# Calculated volume per atom and formation energy of crystals that contain cobalt

The following table summarises volume per atom and formation energy for 12 crystals that contain cobalt. The values were computed in SevenNet at the SevenNet-l3i5 level. Mean atomic masses are given for reference and were obtained from the formulae, not from the calculations.

```
crystal     structure  volume per atom (Å³)  formation energy (eV/atom)  mean atomic mass (u)
FeCoPt2          Pmmm                  13.3                      -0.149                 126.2
Co2AuSn         P-6m2                  17.1                       0.280                 108.4
CoSbS           P2_13                  16.7                      -0.371                  70.9
CoGe            P2_13                  12.5                      -0.235                  65.8
CoNiCu2            Cm                  11.3                       0.053                  61.2
MnCoNi6          Amm2                  10.9                      -0.037                  58.3
MnFe3CoNi3       Pmm2                  11.2                       0.019                  57.2
Co4SiGe        Pmc2_1                  11.1                      -0.334                  56.1
Co2SiGe          Pmma                  12.0                      -0.248                  54.6
Co2Si            Pnma                  10.7                      -0.497                  48.7
CoB              Cmcm                   7.8                      -0.411                  34.9
Sr2CoH6         Fm-3m                  11.6                      -0.507                  26.7
```

At the ends of the range of the formation energy stand Co2AuSn (0.280 eV/atom) and Sr2CoH6 (-0.507 eV/atom). Crystals with a higher mean atomic mass tend to have a higher formation energy as well, though not without exceptions.

One departure from this is found for CoSbS compared with MnFe3CoNi3. The mean atomic mass is higher for CoSbS (70.9 u against 57.2 u), but the formation energy is lower (-0.371 eV/atom against 0.019 eV/atom). Averaged over the 3 crystals that contain nickel, the formation energy is 0.012 eV/atom. For the remaining crystals the average is -0.275 eV/atom. Although the mean atomic mass is almost equal for MnFe3CoNi3 and Co4SiGe (57.2 u against 56.1 u), the formation energy differs clearly, at 0.019 eV/atom and -0.334 eV/atom.